# Calculated mean nearest-neighbour distance, density and formation energy of crystals of space group R3m

The following table holds calculated values. It gives the mean nearest-neighbour distance, density and formation energy for 9 crystals of space group R3m. The calculations used r2SCAN+D3(BJ) in the unnamed code. Unlike the other columns, the mean atomic mass does not come from the calculations. It is read off the formula.

| crystal | mean nearest-neighbour distance (Å) | mean atomic mass (u) | density (g/cm³) | formation energy (eV/atom) |
|---|---|---|---|---|
| Si4GeC5 | 1.888 | 24.50 | 3.86 | -0.231 |
| InGaZnO4 | 1.976 | 44.85 | 6.45 | -1.908 |
| Al3Ga2As5 | 2.444 | 59.50 | 4.39 | -0.539 |
| InBiS3 | 2.658 | 84.00 | 5.77 | -0.652 |
| ScSbTeSe2 | 2.798 | 90.45 | 5.54 | -0.929 |
| InSbSe3 | 2.755 | 94.70 | 5.99 | -0.479 |
| ReSeS | 2.425 | 99.08 | 8.76 | -0.273 |
| WTeS | 2.521 | 114.50 | 8.97 | -0.476 |
| ReTeS | 2.491 | 115.29 | 9.29 | -0.094 |

- The highest density belongs to ReTeS. The lowest density belongs to Si4GeC5.
- Crystals with a higher mean atomic mass mostly have a higher density as well.
- ScSbTeSe2 and InGaZnO4 go against this tendency. The mean atomic mass of ScSbTeSe2 is higher, at 90.45 u against 44.85 u. Yet its density is lower, at 5.54 g/cm³ against 6.45 g/cm³.
- Why is ScSbTeSe2 the less dense crystal? Its atoms are heavier than those of InGaZnO4. But they also occupy more space, with 27.1 Å³ per atom against 11.6 Å³. Density equals mean atomic mass over volume per atom. The larger volume outweighs the larger mass.
- Consider the 4 crystals that contain sulfur. Their density has a mean of 8.20 g/cm³. The other crystals have a mean density of 5.25 g/cm³.